We ran MEAM calculations in LAMMPS 22 Jul 2025 for 6 crystals of space group P6_3/mmc that contain palladium, and the table gives their mean nearest-neighbour distance and density. Mean atomic masses are listed for reference. They follow from the formula alone.

| crystal | mean atomic mass (u) | mean nearest-neighbour distance (Å) | density (g/cm³) |
|---|---|---|---|
| Ni3Pd | 70.6 | 2.540 | 9.7 |
| CoPd3 | 94.5 | 2.651 | 11.5 |
| Pd | 106.4 | 2.745 | 12.0 |
| TiPd3 | 91.8 | 2.751 | 10.2 |
| Co2Pd | 74.8 | 2.465 | 9.6 |
| Ni2Pd | 74.6 | 2.453 | 9.7 |

For the density, the two ends of the table are Co2Pd at 9.6 g/cm³ and Pd at 12.0 g/cm³. There is a tendency for the mean atomic mass to be higher in crystals whose density is higher. An exception appears with Ni3Pd (density 9.7 g/cm³, mean atomic mass 70.6 u) and Co2Pd (density 9.6 g/cm³, mean atomic mass 74.8 u): the crystal with the higher density, Ni3Pd, has the lower mean atomic mass.